The table below lists the mean nearest-neighbour distance and density of 10 crystals that contain lutetium, calculated with rSCAN in VASP 6.6.1. We should add that the mean atomic mass does not come from the calculations, since it is fixed by the chemical formula alone.

| crystal | mean atomic mass (u) | mean nearest-neighbour distance (Å) | density (g/cm³) |
|---|---|---|---|
| LuPt3 (Cu3Au type) | 190.1 | 2.871 | 18.9 |
| LuNi2B2C (I4/mmm) | 54.3 | 1.837 | 8.7 |
| Lu2MgC2 (P-3m1) | 79.7 | 2.443 | 8.8 |
| LuScTa2O8 (P2) | 59.2 | 1.964 | 8.1 |
| LaLuN2 (P4/mmm) | 85.5 | 2.519 | 8.9 |
| LaLuO3 (P3m1) | 72.4 | 2.262 | 8.4 |
| LuPd2Si2 (I4/mmm) | 88.8 | 2.509 | 8.9 |
| Lu2O3 (P-3m1) | 79.6 | 2.224 | 10.4 |
| LuPtSn (P-62m) | 162.9 | 2.838 | 13.0 |
| LuN (rock salt) | 94.5 | 2.360 | 11.9 |

The mean nearest-neighbour distance is largest for LuPt3, where it reaches 2.871 Å, and smallest for LuNi2B2C, where it comes to 1.837 Å. We can see a general tendency here: where the mean nearest-neighbour distance is larger, the mean atomic mass is mostly higher as well. The tendency does not hold for LaLuN2 and LuN. With a larger mean nearest-neighbour distance (2.519 Å against 2.360 Å), LaLuN2 still has a lower mean atomic mass (85.5 u against 94.5 u).